### Crystals of four elements: calculated density and volume per atom

We calculated the density and volume per atom of 14 crystals of four elements using PBEsol as implemented in the unnamed plane-wave code, and the results are collected in the following table.

```
crystal	structure	density (g/cm³)	volume per atom (Å³)
SiGe4Sn2Pb	Pm	5.809	27.27
LaYPt4Si4	P4mm	10.698	17.39
KNaMnF4	I4mm	3.004	15.24
Ge3SnPb3C	Amm2	7.419	27.14
MgCoNi2C	P4/mmm	6.670	10.59
PtIr4RuSi6	I-42m	11.005	15.51
SrZrAl2O6	I-42m	5.413	10.09
Zn6Te3SeS2	P-4m2	5.316	23.90
SrLaAlO4	I4mm	6.031	12.49
Hg2SnPbS4	Cmmm	7.982	22.24
Ba2VSbO6	Pm	5.168	17.46
LaLuGa2O6	R32	8.122	11.23
Ti6NbCu4Mo	Pmmm	6.874	14.70
Pr2TiNiO6	Fm-3m	7.147	11.25
```

In this set of crystals, knowing the density gives little indication of the volume per atom. The density equals the mean atomic mass divided by the volume per atom. With the mass in u and the volume in Å³, multiplying the quotient by 1.6605 gives the density in g/cm³. While the density hardly differs between SrZrAl2O6 (5.413 g/cm³) and Zn6Te3SeS2 (5.316 g/cm³), the volume per atom does, being 10.09 Å³ for the former and 23.90 Å³ for the latter. The 3 crystals that contain lead have a mean volume per atom of 25.55 Å³, while the remaining ones average 14.53 Å³.